### Films with (10-10) faces: surface energy and mean nearest-neighbour distance

The table lists surface energy and mean nearest-neighbour distance for 10 films with (10-10) faces, calculated with PET-OMAD-S in UPET 0.3.1.

```
crystal            crystal structure    film  surface energy (J/m²)  mean nearest-neighbour distance (Å)
AlN(10-10)                  wurtzite  13.5 Å                  2.264                                1.852
ScAl3In2N6(10-10)               P31m  14.8 Å                  1.458                                1.927
TiWC2(10-10)                    R-3m   5.3 Å                  3.493                                1.995
HfTi2N3(10-10)                 P-3m1   8.0 Å                  2.941                                2.025
WMoN2(10-10)                   P-3m1   7.3 Å                  2.140                                2.107
NbCrGe(10-10)                  P-62m  11.6 Å                  2.605                                2.491
InAs(10-10)                 wurtzite  11.2 Å                  0.464                                2.607
MgSn2Br6(10-10)                P-31m  18.2 Å                  0.171                                2.724
MgTe(10-10)                   P6_422  10.3 Å                  0.377                                2.739
CaHgSb(10-10)                  P-62m  13.8 Å                  0.314                                3.010
```

A larger mean nearest-neighbour distance mostly goes with a lower surface energy in this table. The tendency does not hold for NbCrGe(10-10) compared with ScAl3In2N6(10-10). With mean nearest-neighbour distance values of 2.491 Å and 1.927 Å, their surface energies are 2.605 J/m² and 1.458 J/m², so the surface energy of NbCrGe(10-10) is higher.